Below are distance to the site's neighbours and change in volume per atom of 10 point defects in crystals that contain tin. All values were calculated with r2SCAN+D3(BJ) in VASP.

| crystal | crystal structure | defect | mean distance to neighbours (Å) | change in volume (%) |
|---|---|---|---|---|
| SnS2 | CdI2 type | Rh-doped, cell of 27 atoms | 2.3875 | -4.03 |
| ZrSnS4 | P3m1 | Ga-doped, cell of 24 atoms | 2.4937 | -3.16 |
| ZnSn7O8 | Pmm2 | 12.5% N | 2.1907 | -2.81 |
| SnC | rock salt | Ga-doped, cell of 32 atoms | 2.3344 | -1.52 |
| TiSn2Se6 | P-3m1 | 25% In | 2.7221 | -0.94 |
| Sn2SeS3 | P3m1 | Br-doped, cell of 24 atoms | 2.8609 | 2.01 |
| PtSnSe2S2 | P3m1 | 25% Bi | 2.7605 | 3.01 |
| PtSnS4 | P-3m1 | I-doped, cell of 24 atoms | 2.7327 | 4.59 |
| ZrSn3S8 | C2/m | 6.25% Sb | 2.7506 | 6.08 |
| ZrSn3Se8 | P-3m1 | 12.5% I | 3.0639 | 7.09 |

The distance to the site's neighbours and the change in volume per atom tend to rise together: a larger distance to the site's neighbours mostly comes with a larger change in volume per atom. An exception: Rh-doped SnS2 has a larger distance to the site's neighbours than ZnSn7O8 with 12.5% N (2.3875 Å against 2.1907 Å), while its change in volume per atom is smaller (-4.03 % against -2.81 %). Ga-doped ZrSnS4 is also an exception. Its distance to the site's neighbours is larger than that of Ga-doped SnC (2.4937 Å against 2.3344 Å), yet its change in volume per atom is smaller (-3.16 % against -1.52 %). A similar distance to the site's neighbours need not mean a similar change in volume per atom. TiSn2Se6 with 25% In has 2.7221 Å and -0.94 %, I-doped PtSnS4 has 2.7327 Å and 4.59 %. The 4 crystals that contain selenium have a mean distance to the site's neighbours of 2.8518 Å, the others one of 2.4816 Å. ZrSn3Se8 with 12.5% I has the largest distance to the site's neighbours in the table, 3.0639 Å, and ZnSn7O8 with 12.5% N the smallest, 2.1907 Å.